Ionisation energy, electron affinity and mean nearest-neighbour distance for films with (110) faces

Here we collect 15 films with (110) faces. For each one the table gives the ionisation energy, electron affinity and mean nearest-neighbour distance, calculated with PBEsol using VASP 6.6.1.

```
crystal,crystal structure,film,ionisation energy (eV),electron affinity (eV),mean nearest-neighbour distance (Å)
Li2ClF(110),P4/mmm,7.1 Å,7.326,1.153,2.126
ZnO(110),zinc blende,8.1 Å,5.994,4.788,1.920
AlP(110),zinc blende,7.7 Å,5.778,4.455,2.335
CdSe(110),zinc blende,10.8 Å,5.667,4.458,2.600
AlN(110),zinc blende,7.7 Å,5.528,3.207,1.843
CdTe(110),zinc blende,11.5 Å,5.244,3.947,2.777
ZnSnP2(110),I-42d,6.0 Å,5.178,5.090,2.380
GaCuSe2(110),I-42d,7.9 Å,5.161,4.024,2.354
Ga2AsN(110),–,"8 Å, N at the surface",4.970,4.950,2.095
InAs(110),zinc blende,12.9 Å,4.862,4.303,2.623
MgO(110),rock salt,10.4 Å,4.670,2.578,2.051
Ga2BiAs(110),–,"9 Å, As at the surface",4.544,4.495,2.556
GaBi(110),zinc blende,4.5 Å,4.399,3.801,2.707
TiInF4(110),P-43m,7.2 Å,2.934,2.879,1.944
BaO(110),rock salt,9.8 Å,2.659,1.222,2.614
```

In this table there is no clear relation between ionisation energy and electron affinity. The electron affinity ranges from 1.153 eV for Li2ClF(110) up to 5.090 eV for ZnSnP2(110).